These are calculated values, not measured ones: band gaps for 6 crystals of space group I4mm, computed with AM05 using Quantum ESPRESSO 7.5. Before these calculations, the structures had been relaxed with PBEsol. The mean atomic mass column needs no calculation, since it is fixed by the formula.

```
crystal  band gap (eV)  mean atomic mass (u)
TaNbO5            1.29                 50.55
HfMoO5            0.94                 50.63
WSnO5             2.13                 54.65
TaSbO5            1.82                 54.67
HfWO5             1.53                 63.19
HfMoSe5           0.00                 95.61
```

Sorting by mean atomic mass does not put the band gap in any recognizable order. WSnO5 has the largest band gap in the table at 2.13 eV, and HfMoSe5 the smallest band gap at 0.00 eV. For the 3 crystals that contain hafnium, the mean band gap comes to 0.82 eV, compared with 1.75 eV for all other entries.